For 13 films with (11-20) faces that contain nitrogen I computed the mean nearest-neighbour distance and surface energy with PET-OMAD-S. The calculations were carried out in UPET 0.3.1, and the table summarizes the results.

| crystal | crystal structure | film | mean nearest-neighbour distance (Å) | surface energy (J/m²) |
|---|---|---|---|---|
| B2PN(11-20) | P3m1 | 8.7 Å | 1.630 | 0.18 |
| CdCN2(11-20) | R-3m | 5.3 Å | 1.468 | 0.49 |
| ZrWN2(11-20) | P-6m2 | 7.3 Å | 2.082 | 1.04 |
| CaScTlN2(11-20) | R3m | 6.8 Å | 2.142 | 1.31 |
| LaY4N5(11-20) | R-3m | 7.0 Å | 2.229 | 1.81 |
| VMoN2(11-20) | P-6m2 | 8.5 Å | 2.005 | 2.16 |
| WN(11-20) | WC type | 4.3 Å | 2.081 | 2.23 |
| Zr3HfN4(11-20) | P-6m2 | 4.7 Å | 2.091 | 2.55 |
| TaWN2(11-20) | P-6m2 | 4.4 Å | 2.075 | 2.60 |
| TiNbCN(11-20) | R3m | 9.3 Å | 2.071 | 3.12 |
| HfTiCN(11-20) | R3m | 7.8 Å | 2.075 | 3.31 |
| VN(11-20) | WC type | 4.1 Å | 1.925 | 3.34 |
| Zr4C3N(11-20) | R-3m | 5.0 Å | 2.243 | 3.53 |

I see no systematic connection between the mean nearest-neighbour distance and the surface energy in these data.